The table lists the band gap and ionisation energy of 8 single layers that contain selenium, calculated with PBE in GPAW. Structural relaxation had been performed beforehand with r2SCAN.

\begin{tabular}{lrr}
\hline
crystal & band gap (eV) & ionisation energy (eV) \\
\hline
ZrSn2Se6 & 0.265 & 5.8 \\
In2Sb4Te3Se6 & 0.324 & 5.2 \\
ZrSn2Se5S & 0.394 & 5.9 \\
Bi2Sb4Te3Se6 & 0.733 & 5.3 \\
VReSe4 & 0.985 & 5.2 \\
WMoSeS3 & 1.646 & 5.7 \\
Al4Se3S & 1.953 & 5.8 \\
Al6Se5S & 1.957 & 5.8 \\
\hline
\end{tabular}

Averaged over the 4 crystals that contain sulfur, the ionisation energy was 5.8 eV. The remaining crystals averaged 5.4 eV. No clear relation between the ionisation energy and the band gap was found in this table.